Calculated distance to the site's neighbours and change in volume per atom of point defects in crystals that contain tellurium

What follows are 10 point defects in crystals that contain tellurium with their distance to the site's neighbours and change in volume per atom. Every value comes from our own PET-OMat-S calculations in UPET 0.3.1.

```
crystal      crystal structure                      defect  mean distance to neighbours (Å)  change in volume (%)
Ga2Ag2TeS3                  C2  Ge-doped, cell of 32 atoms                           2.4494                   0.6
B2Te5                     I4/m  Sb-doped, cell of 28 atoms                           3.0834                  −0.2
ZnCdTe2                   P3m1  Ga-doped, cell of 36 atoms                           2.7780                   0.8
Ag4TeSe5                  I4/m   S-doped, cell of 30 atoms                           2.7679                   0.2
FeTeS                   Pmn2_1                    12.5% Bi                           2.6035                   0.8
PdTe2                CdI2 type                     5.56% I                           2.8206                   0.8
Cd8Te3Se4S                P3m1                    12.5% Au                           2.6754                  −1.8
MgCd5Te6                  P3m1  Zn-doped, cell of 36 atoms                           2.7095                  −1.2
PbTe                 rock salt   P-doped, cell of 32 atoms                           3.1214                  −0.2
GeSb2Te2Se2               R-3m   P-doped, cell of 28 atoms                           2.9153                   0.6
```

The largest distance to the site's neighbours belongs to P-doped PbTe, with 3.1214 Å, and the smallest distance to the site's neighbours to Ge-doped Ga2Ag2TeS3, with 2.4494 Å. Do not look for a trend between the distance to the site's neighbours and the change in volume per atom here, because the table does not show one. If we take only the 3 crystals that contain sulfur, the distance to the site's neighbours averages 2.5761 Å. Over the remaining crystals it averages 2.8852 Å.